Here we have 15 sheets that contain germanium, and for each one the ionisation energy and electron affinity were calculated with HSE06@PBE, using GPAW. Before any of this, the structures had been relaxed with a different method, rev-vdW-DF2.

| crystal | form | ionisation energy (eV) | electron affinity (eV) |
|---|---|---|---|
| TlGeF3 | 2 layers | 6.62 | 2.2 |
| GeSiO3 | 2 layers | 6.14 | 1.9 |
| Ge2Sb2S5 | 2 layers | 5.56 | 4.8 |
| GeSnPI | single layer | 5.42 | 3.9 |
| GeC | 2 layers | 5.34 | 3.5 |
| GeS | 3 layers | 5.29 | 3.3 |
| GeBiSbTe4 | single layer | 5.17 | 3.9 |
| GeBi2Te4 | parallel, Te over Bi | 5.10 | 4.0 |
| GeSnSeS | single layer | 5.03 | 3.6 |
| Ge2SeS | 4 layers | 5.02 | 3.4 |
| GeSnS2 | 2 layers | 4.92 | 3.7 |
| GeTe | single layer | 4.89 | 4.4 |
| GeSnTeSe | 2 layers | 4.82 | 3.8 |
| GeSe | 3 layers | 4.78 | 3.4 |
| Ge2TeSe | 2 layers | 4.32 | 3.7 |

If you run down the column, TlGeF3 has the highest ionisation energy at 6.62 eV, and Ge2TeSe has the lowest at 4.32 eV. Knowing the electron affinity of a crystal here doesn't tell you much about its ionisation energy, since the two aren't related in any obvious way. The 5 crystals that contain selenium have a mean ionisation energy of 4.79 eV, while the others average 5.45 eV.